The table below lists the gap between filled and empty levels and maximum atomic spin moment of 16 nitrogen-doped crystals. All values were calculated with HSE06@PBE in GPAW 26.7.0. For the relaxation of the crystal structures, which was done before these calculations, PBEsol had been used.

| crystal | crystal structure | defect | gap between filled and empty levels (eV) | max. spin moment of an atom (μB) |
|---|---|---|---|---|
| LaTa3O9 | C2/m | N-doped, cell of 26 atoms | 1.531 | 0.2 |
| MgZn2CdO4 | Pm | N-doped, cell of 32 atoms | 1.574 | 0.2 |
| ZrHf3O8 | Pmm2 | N-doped, cell of 24 atoms | 1.591 | 0.2 |
| Al2GaInO6 | Cm | N-doped, cell of 30 atoms | 1.948 | 0.2 |
| Al4SnO8 | C2/m | N-doped, cell of 39 atoms | 1.970 | 0.2 |
| LaTaO4 | Cmc2_1 | N-doped, cell of 24 atoms | 2.008 | 0.2 |
| Y2TaNbO8 | C2 | N-doped, cell of 24 atoms | 2.117 | 0.3 |
| Li3AsO4 | Pmn2_1 | N-doped, cell of 32 atoms | 2.584 | 0.3 |
| GeO2 | P4_2/mnm | N-doped, −2% biaxial strain in the (001) plane, cell of 24 atoms | 2.742 | 0.3 |
| Zr2HfGeO8 | I-4 | N-doped, cell of 24 atoms | 2.765 | 0.3 |
| SnO2 | P4_2/mnm | N-doped, −0.8% biaxial strain in the (001) plane, cell of 24 atoms | 2.810 | 0.3 |
| RbNaH2O2 | Pm | N-doped, cell of 36 atoms | 2.922 | 0.3 |
| CsHSO4 | P2_1/c | N-doped, cell of 28 atoms | 2.933 | 0.3 |
| MgCO3 | R-3c | N-doped, cell of 30 atoms | 3.097 | 0.3 |
| SnSiO4 | C222_1 | N-doped, cell of 24 atoms | 3.121 | 0.3 |
| SiO2 | P1 | N-doped, cell of 24 atoms | 3.207 | 0.3 |

The largest gap between filled and empty levels in the table is found for N-doped SiO2 (3.207 eV), and the smallest gap between filled and empty levels for N-doped LaTa3O9 (1.531 eV). In general, the gap between filled and empty levels tends to be larger where the maximum atomic spin moment is larger. This is a tendency, not a strict rule. If only the 3 crystals that contain tantalum are considered, a mean gap between filled and empty levels of 1.885 eV is obtained, compared with 2.559 eV for the remaining crystals.